Each row gives one of 10 crystals of space group R-3m that contain sulfur. The columns hold the band gap, density, volume per atom and formation energy, as calculated with PBEsol in Quantum ESPRESSO 7.5.

\begin{tabular}{lrrrr}
\hline
crystal & band gap (eV) & density (g/cm³) & volume per atom (Å³) & formation energy (eV/atom) \\
\hline
Al2CdSO3 & 1.61 & 4.7 & 12.336 & -1.970 \\
Co3Ge2S2 & 0.00 & 7.0 & 13.171 & -0.358 \\
Co3Sn2S2 & 0.00 & 7.6 & 14.958 & -0.437 \\
Sc2SeS & 0.00 & 4.6 & 18.322 & -1.875 \\
Ag2SeS & 0.00 & 7.3 & 18.482 & -0.014 \\
Cd2SeS & 0.00 & 6.6 & 21.047 & -0.496 \\
CdSnS2 & 0.15 & 5.7 & 21.663 & -0.494 \\
KScS2 & 1.63 & 2.8 & 22.244 & -1.823 \\
Pb4SeS3 & 0.18 & 7.9 & 26.281 & -0.557 \\
BaCaS2 & 1.87 & 3.7 & 26.867 & -2.137 \\
\hline
\end{tabular}

The mean band gap is 0.04 eV for the 4 crystals that contain selenium. It is 0.88 eV for the remaining ones. In this table, the formation energy tends to be lower where the band gap is larger. CdSnS2 has a larger band gap than Sc2SeS, at 0.15 eV against 0.00 eV. Yet its formation energy is higher, at −0.494 eV/atom against −1.875 eV/atom.